The table below lists the effective electron mass, formation energy and electronic permittivity of 8 crystals that contain yttrium, which we calculate with PBEsol in VASP. The formula gives the mean atomic mass, so no calculation enters it.

| crystal | mean atomic mass (u) | electron mass (mₑ) | formation energy (eV/atom) | electronic relative permittivity |
|---|---|---|---|---|
| YAlGaN3 (Imm2) | 37.9 | 0.2 | -0.981 | 6.393 |
| Y3Al2InN6 (P31m) | 43.3 | 0.2 | -1.188 | 6.688 |
| Na3CaYS4 (P-43m) | 36.2 | 0.6 | -1.331 | 3.984 |
| RbYTe2 (R-3m) | 107.4 | 0.5 | -1.389 | 6.809 |
| LaYH6O6 (P-6) | 23.6 | 0.5 | -2.031 | 3.484 |
| YGaIn2O6 (P-6m2) | 48.4 | 0.2 | -2.115 | 4.702 |
| YTaO4 (P2_1) | 55.6 | 1.4 | -3.312 | 5.315 |
| YScO3 (P3m1) | 36.4 | 1.0 | -3.582 | 4.830 |

Of all crystals in the table, RbYTe2 has the highest electronic permittivity (6.809) and LaYH6O6 the lowest (3.484). In most cases, a higher mean atomic mass goes together with a higher electronic permittivity. The tendency does not hold for YGaIn2O6 and YAlGaN3. With 48.4 u against 37.9 u, YGaIn2O6 has the higher mean atomic mass, yet its electronic permittivity (4.702) is lower than that of YAlGaN3 (6.393).

The calculations do not establish that each crystal can be made, and a few of them exist only on paper.